# Calculated formation energy and volume per atom of crystals of space group Cmcm

For this exercise we took 10 crystals of space group Cmcm and calculated their formation energy and volume per atom with MACE-MPA-0, using MACE. The results are in the table. The column with the mean atomic mass was taken from the formulas, not from the calculations.

```
crystal,mean atomic mass (u),formation energy (eV/atom),volume per atom (Å³)
InCd2C,87.91,0.836,22.4
MgAl2Cu,35.45,-0.174,16.5
MoSiGe,65.55,-0.299,14.5
AgPbI3,139.15,-0.547,37.6
NbB,51.86,-0.799,11.5
EuRh2SiAs,92.16,-0.948,18.0
SrZnSO,50.26,-1.854,18.1
MgGeO3,28.99,-2.138,9.4
Al2O3,20.39,-2.881,8.4
SrHfO3,62.82,-3.553,13.9
```

Next we compared the volume per atom with the mean atomic mass. Crystals with a larger volume per atom mostly had a higher mean atomic mass as well, though not in every case. The trend did not hold for every pair. SrZnSO had the larger volume per atom (18.1 Å³ against 14.5 Å³), yet its mean atomic mass (50.26 u) was lower than that of MoSiGe (65.55 u). Likewise, MgAl2Cu had a larger volume per atom than NbB (16.5 Å³ versus 11.5 Å³). Its mean atomic mass, however, was lower: we obtained 35.45 u for MgAl2Cu and 51.86 u for NbB. It was also useful to average by group. For the 4 crystals that contain oxygen, the mean volume per atom came to 12.5 Å³, compared with 20.1 Å³ for the remaining crystals. The volume per atom was largest for AgPbI3 at 37.6 Å³ and smallest for Al2O3 at 8.4 Å³.